## Table of minimum direct gaps for crystals that contain aluminium

For 6 crystals that contain aluminium we computed the minimum direct gaps with SCAN+rVV10 in VASP, and the results are collected in the table. The crystal structures were relaxed beforehand with r2SCAN, a different method from the one used for these values. The mean atomic mass in the table is not a result of the calculations but follows directly from the formula.

| crystal | structure | mean atomic mass (u) | minimum direct gap (eV) |
|---|---|---|---|
| AlCuSeS | P-4 | 50.39 | 1.9 |
| AlB4As2P3 | R3m | 31.30 | 1.8 |
| ScAl3C3 | P6_3/mmc | 23.13 | 1.7 |
| AlGa4As2P3 | R3m | 54.86 | 1.4 |
| AlCuSe2 | I-42d | 62.12 | 1.4 |
| AlIn4As2P3 | R3m | 72.90 | 0.7 |

In the minimum direct gap column the two ends are AlCuSeS and AlIn4As2P3: AlCuSeS has the largest minimum direct gap with 1.9 eV, and AlIn4As2P3 the smallest minimum direct gap with 0.7 eV. There is a tendency in the table: a higher mean atomic mass mostly comes with a smaller minimum direct gap. Compare AlCuSeS with ScAl3C3. Although AlCuSeS has a higher mean atomic mass (50.39 u versus 23.13 u), its minimum direct gap is larger (1.9 eV versus 1.7 eV). For the 3 crystals that contain phosphorus, the minimum direct gap averages 1.3 eV, compared with 1.7 eV for all the others.